We ran PBE calculations in VASP on 12 crystals of 5 elements, and what you see in the table are the resulting band gap, density, volume per atom and effective hole mass.

```
crystal        structure  band gap (eV)  density (g/cm³)  volume per atom (Å³)  hole mass (mₑ)
Al3InSb2AsP         Pmm2            0.5             4.14                  27.4            0.15
K4NbVAg2S8          F222            1.4             2.85                  28.2            1.57
ZrHfSi2N4O2           P1            2.9             4.74                  14.5            1.42
KBe2BCl2O3           R32            5.7             2.05                  16.8            2.14
BaLiScTeO6         F-43m            1.5             5.52                  12.4            0.96
Hf2Si4SnPbO16       Imm2            1.3             6.96                  10.4            1.90
YScAlGaN4           P2/m            0.7             5.09                  11.7            0.25
LiTiSnSbO6            R3            1.7             5.35                  12.2            1.37
YTaNbAlO8             P2            3.4             6.09                  11.8            1.89
Na2LiC3N3O3           Cm            4.5             1.78                  13.9            2.56
SrLiLaSn3O9         P3m1            1.0             5.92                  13.7            1.41
CsHf2AlS5O          Amm2            1.1             4.86                  23.7            0.88
```

The volume per atom spans from 10.4 Å³ for Hf2Si4SnPbO16 up to 28.2 Å³ for K4NbVAg2S8. Now compare density with volume per atom: crystals with a higher density mostly have a smaller volume per atom.

If you compare Al3InSb2AsP with Na2LiC3N3O3, it goes against the trend. Al3InSb2AsP has the higher density (4.14 g/cm³ against 1.78 g/cm³), and still its volume per atom (27.4 Å³) is larger than that of Na2LiC3N3O3 (13.9 Å³). Although Al3InSb2AsP has the larger volume per atom, it is the denser of the two. The reason is that its atoms are heavier on average, 68.15 u against 14.91 u for Na2LiC3N3O3, and density is mean atomic mass divided by volume per atom. For the volume per atom, the 9 crystals that contain oxygen give a mean of 14.4 Å³, and all the others a mean of 22.4 Å³.